Below are defect formation energy, outward shift of the neighbours and maximum shift of a host atom of 14 point defects in crystals that contain oxygen. All values were calculated with SevenNet-0+D3(BJ) in SevenNet.

\begin{tabular}{lrrrrr}
\hline
crystal & crystal structure & defect & defect formation energy (eV) & mean outward shift of neighbours (Å) & max. shift of a host atom (Å) \\
\hline
Si3SnO8 & C2 & O vacancy (site 1 of 4), cell of 23 atoms & 5.21 & -0.318 & 0.92 \\
Mg2Zn5O7 & R3m & O vacancy (site 6 of 7), cell of 41 atoms & 5.00 & -0.151 & 0.19 \\
Zr2SiGeO8 & I-4 & Ge-on-Zr antisite (site 2 of 2), cell of 24 atoms & 7.09 & -0.051 & 0.26 \\
Na3Cu5O4 & Cm & O vacancy (next to 2 Cu), cell of 23 atoms & 4.13 & -0.034 & 0.16 \\
Sr2Ta2O7 & Fd-3m & Sr vacancy, cell of 43 atoms & 8.50 & -0.025 & 0.12 \\
AgNO2 & Imm2 & Ag vacancy, cell of 31 atoms & -0.13 & -0.025 & 0.66 \\
Mg5ZnO6 & C2/m & O vacancy (next to 6 Mg), cell of 35 atoms & 7.73 & 0.011 & 0.02 \\
BaSrHf2O6 & Cmmm & Hf vacancy, cell of 29 atoms & 16.84 & 0.071 & 0.41 \\
Bi2SO2 & I4/mmm & Bi vacancy, cell of 24 atoms & 4.86 & 0.126 & 0.18 \\
MgAl2SiO6 & P-3m1 & Mg-on-Si antisite, cell of 40 atoms & 2.45 & 0.161 & 0.18 \\
LiTaO3 & R3c & Ta vacancy, cell of 39 atoms & 17.89 & 0.197 & 0.60 \\
Sc3Zn2InO8 & Cm & Sc vacancy (site 1 of 3), cell of 27 atoms & 12.54 & 0.201 & 0.60 \\
CdAl2O4 & spinel & Al vacancy, cell of 27 atoms & 10.92 & 0.258 & 0.38 \\
YNbO4 & C2/c & Y-on-Nb antisite, cell of 24 atoms & 2.79 & 0.271 & 0.33 \\
\hline
\end{tabular}

Of all crystals here, the O vacancy in Si3SnO8 has the largest maximum shift of a host atom and the O vacancy in Mg5ZnO6 the smallest. Between the maximum shift of a host atom and the defect formation energy of these crystals no clear connection appears. The defects are neutral. Their energies refer to atoms exchanged with the pure elements.